The table lists 10 crystals that contain oxygen with their band gap and mean nearest-neighbour distance. All values were calculated with PBE+U in Quantum ESPRESSO 7.5.

```
crystal           band gap (eV)  mean nearest-neighbour distance (Å)
HfTiO4 (Cmmm)              2.31                                2.012
BaCaTiO4 (I4mm)            2.29                                2.142
MgRh2O4 (spinel)           1.08                                2.039
MgZnO2 (Pmn2_1)            2.10                                1.990
SrTiO3 (I4/mcm)            2.31                                2.117
TiC2O6 (C222)              2.83                                1.429
BaSrTi2O6 (I4mm)           2.16                                2.118
Mg3ZnO4 (Pm-3m)            2.48                                2.138
MgZnO2 (P3m1)              2.03                                1.995
HfTiO4 (I-4m2)             2.52                                2.009
```

Of all the crystals here, BaCaTiO4 has the largest mean nearest-neighbour distance: 2.142 Å. At the other end sits TiC2O6, with 1.429 Å. Sorting by band gap does not sort by mean nearest-neighbour distance. In this set they seem unrelated.